Density of states near the Fermi level and maximum atomic spin moment for a set of crystals that contain cobalt

With r2SCAN in VASP 6.6.1, the density of states near the Fermi level and maximum atomic spin moment were calculated for 13 crystals that contain cobalt. The table collects the results. Before these calculations, the crystal structures had been relaxed with LDA.

| crystal | structure | DOS within 0.2 eV of the Fermi level (states/eV per atom) | max. spin moment of an atom (μB) |
|---|---|---|---|
| MnZn3Be3Co | P-4m2 | 0.401 | 3.015 |
| Fe2CoNiB4 | Pm | 0.380 | 1.159 |
| FeCoPb2O6 | Fm-3m | 0.485 | 3.036 |
| Fe2CoNiB2 | Fmm2 | 0.584 | 2.247 |
| Fe4CoNiPd2 | R3m | 0.890 | 3.139 |
| Fe5Co3Pd2 | P4/mmm | 0.461 | 3.049 |
| MnFeCo6 | P4/mmm | 0.687 | 2.914 |
| Fe5Co3Pt2 | P4/mmm | 0.498 | 3.051 |
| Fe3Co4Pt | I4/mmm | 0.456 | 3.076 |
| InCoCuAu | F-43m | 0.443 | 1.725 |
| InCoCuPd | F-43m | 0.469 | 1.822 |
| NbAlCo6 | P4/mmm | 0.792 | 1.544 |
| TaAlCo6 | P4/mmm | 0.806 | 1.549 |

At the top end of the density of states near the Fermi level range stands Fe4CoNiPd2 with 0.890 states/eV per atom. The bottom end is Fe2CoNiB4 with 0.380 states/eV per atom. Knowing the density of states near the Fermi level of a crystal here says little about its maximum atomic spin moment. Fe5Co3Pd2 and InCoCuPd have nearly the same density of states near the Fermi level (0.461 states/eV per atom and 0.469 states/eV per atom) but clearly different maximum atomic spin moment: 3.049 μB against 1.822 μB.